### Volume per atom, formation energy, effective electron mass and effective hole mass of crystals that contain titanium

The volume per atom, formation energy, effective electron mass and effective hole mass of 8 crystals that contain titanium were calculated with r2SCAN in VASP and are listed below.

```
crystal,structure,volume per atom (Å³),formation energy (eV/atom),electron mass (mₑ),hole mass (mₑ)
HfTiSe4,P2_1,22.1,-1.25,0.76,0.316
ZrTiSn2O6,P4/mmm,13.1,-2.44,0.26,0.387
HfTiSn2O6,Fm-3m,12.9,-2.52,0.26,0.392
LaTiNO2,Pmma,12.3,-3.02,0.50,0.498
TiSn2Pb3O9,Pm,13.4,-1.93,0.45,0.837
TiSiO4,P-3m1,20.2,-3.06,1.28,1.164
TiZnCl6,R-3,21.9,-1.55,1.63,1.247
TiFeBi2O6,Amm2,14.3,-1.89,0.55,2.349
```

HfTiSe4 has the largest volume per atom in the table, 22.1 Å³, and LaTiNO2 the smallest, 12.3 Å³. Crystals with a larger effective electron mass mostly have a larger volume per atom as well. Counterexample: LaTiNO2 and ZrTiSn2O6. Effective electron mass: 0.50 mₑ and 0.26 mₑ. Volume per atom: 12.3 Å³ and 13.1 Å³. So LaTiNO2 has the larger effective electron mass and yet the smaller volume per atom. The 3 crystals that contain tin have a mean volume per atom of 13.1 Å³, the others one of 18.2 Å³.